**Crystals that contain hafnium, effective electron mass and band gap**

Here are calculated effective electron mass and band gap for 6 crystals that contain hafnium. The calculations were done with PBEsol in CP2K 2026.2. Before these calculations, the structures had been relaxed with PBE. I took the mean atomic mass straight from the formula, not from the calculations.

| crystal | structure | mean atomic mass (u) | electron mass (mₑ) | band gap (eV) |
|---|---|---|---|---|
| Li8HfO6 | R-3 | 22.00 | 0.60 | 5.4 |
| HfSiO4 | C2 | 45.10 | 0.98 | 4.9 |
| Sr2ZrHfO6 | P4/mbm | 54.09 | 0.66 | 3.8 |
| Ba2SrHf3O9 | P-3m1 | 69.45 | 0.47 | 3.6 |
| Hf2Sn3O10 | Cmmm | 58.21 | 0.31 | 2.0 |
| HfSnS4 | Pc | 70.91 | 0.49 | 0.3 |

The largest effective electron mass in the table belongs to HfSiO4 (0.98 mₑ), the smallest to Hf2Sn3O10 (0.31 mₑ). On the whole, band gap rises with effective electron mass in this table, with some exceptions. HfSiO4 does not fit the trend. Compared with Li8HfO6, its effective electron mass is larger (0.98 mₑ against 0.60 mₑ), while its band gap is smaller (4.9 eV against 5.4 eV).